**Band gap, effective hole mass and effective electron mass of crystals of three elements**

12 crystals of three elements listed. Their band gap, effective hole mass and effective electron mass were calculated with GLLB-SC, run in GPAW. Relaxation was done separately, with rev-vdW-DF2.

```
crystal    structure  band gap (eV)  hole mass (mₑ)  electron mass (mₑ)
PtSn3Se8        C2/m           0.83           0.307               0.367
Ge8Se7S           Cm           1.39           0.454               0.258
Sc2Ge2Se5      P-3m1           1.32           0.459               0.276
W2Te3Se        P-6m2           0.44           0.586               0.439
Ge4Se3S           Cc           1.37           0.791               0.262
ZrPtS4         P-3m1           1.02           0.901               0.615
AlIn2N3         Cmcm           1.49           0.948               0.148
MgGeO2          Pnma           2.42           0.990               0.675
Mo2Te3S         P3m1           0.42           1.287               0.772
PtSnS4         P-3m1           1.23           1.448               0.438
PdBrCl            Cc           1.50           1.912               0.717
PdBrCl          P2/c           1.21           2.246               0.753
```

Most crystals here follow one pattern. The larger the effective electron mass, the larger the effective hole mass. A few break it. Not all pairs follow. For PtSn3Se8, effective electron mass is 0.367 mₑ and effective hole mass is 0.307 mₑ. For AlIn2N3, effective electron mass is 0.148 mₑ and effective hole mass is 0.948 mₑ. So the larger effective electron mass comes with the smaller effective hole mass here.